Crystals of space group Cm that contain phosphorus: band gaps

Here are band gaps for 11 crystals of space group Cm that contain phosphorus. The calculations used revTPSS and were carried out in VASP. Geometries were taken from a PBEsol relaxation done beforehand. The mean atomic mass is derived from the formula, not from the calculations.

```
crystal	mean atomic mass (u)	band gap (eV)
In4Sb2AsP	101.1	0.0
AlGa2P3	43.2	1.6
Ga4InAs2P3	63.6	1.1
AlGaIn2P4	56.3	1.3
AlGa4As2P3	54.9	1.4
NbAsP	66.3	0.0
GaIn2As2P	80.0	0.3
AlGa5P3N3	42.5	0.1
Ga4SbAs2P3	64.3	0.2
TaNbP4	66.3	0.0
AlGa5P6	46.8	1.5
```

Ga4InAs2P3 and Ga4SbAs2P3 share almost the same mean atomic mass: 63.6 u against 64.3 u. Their band gap differs clearly: 1.1 eV against 0.2 eV. Crystals with a higher mean atomic mass mostly have a smaller band gap. Compare AlGaIn2P4 with AlGa5P3N3. The mean atomic mass of AlGaIn2P4, 56.3 u, is higher than the 42.5 u of AlGa5P3N3. The band gap of AlGaIn2P4, 1.3 eV, is larger than the 0.1 eV of AlGa5P3N3. This goes against the tendency. The 8 crystals that contain gallium have a mean band gap of 0.9 eV. The others have a mean of 0.0 eV.